Using CP2K 2026.2 at the LDA level, we computed the Fermi velocities of 9 crystals of two elements. The table collects these results. We did not relax the structures again, since they had already been relaxed with PBE. Unlike the other values, the mean atomic mass needs no calculation beyond the formula.

```
crystal  structure  mean atomic mass (u)  mean Fermi velocity (×10⁵ m/s)
Al2Cu         Immm                    39                          10.803
MnAs     NiAs type                    65                           3.806
VB2         P6/mmm                    24                           4.855
V2Cl          C222                    46                           2.285
LaHg     CsCl type                   170                           3.337
Al3In         Pmmm                    49                          11.783
Ti2O     CdI2 type                    37                           3.670
CrH2      fluorite                    18                           3.170
TiMo2         Fmmm                    80                           4.531
```

No crystal in the table exceeds Al3In in Fermi velocity (11.783 ×10⁵ m/s), and none falls below V2Cl (2.285 ×10⁵ m/s). Knowing the mean atomic mass of a crystal here tells us little about its Fermi velocity.